# Calculated density and density of states near the Fermi level of crystals that contain indium

For 11 crystals that contain indium, the table reports density and density of states near the Fermi level as obtained from calculations with HSE06. These calculations were carried out in the unnamed code.

| crystal | structure | density (g/cm³) | DOS within 0.2 eV of the Fermi level (states/eV per atom) |
|---|---|---|---|
| InCu7 | Fm-3m | 8.791 | 0.161 |
| InAu4Sn2Sb | I4/mmm | 11.338 | 0.403 |
| GaIn2SbAs2 | P3m1 | 5.486 | 0.038 |
| In4Bi3Sb | I4mm | 8.302 | 0.197 |
| In4AuPd | P4/mmm | 9.284 | 0.291 |
| Ti2InW | P4/mmm | 9.470 | 0.433 |
| BaIn2AuGe | I4mm | 8.142 | 0.259 |
| In4BiSb3 | I4mm | 7.277 | 0.224 |
| Ta3In | P4/mmm | 14.605 | 0.396 |
| InCu5 | R32 | 8.826 | 0.233 |
| In2Rh | P4/mmm | 8.758 | 0.384 |

Ta3In shows the highest density in the table, with 14.605 g/cm³. GaIn2SbAs2 lies at the other end, with 5.486 g/cm³. In most cases, a higher density of states near the Fermi level goes with a higher density. A counterexample is found in BaIn2AuGe and InCu7. With 0.259 states/eV per atom against 0.161 states/eV per atom, BaIn2AuGe has the higher density of states near the Fermi level. With 8.142 g/cm³ against 8.791 g/cm³, its density is still lower than that of InCu7.

The calculations do not establish that all of these crystals can be made. Several exist only as theoretical structures.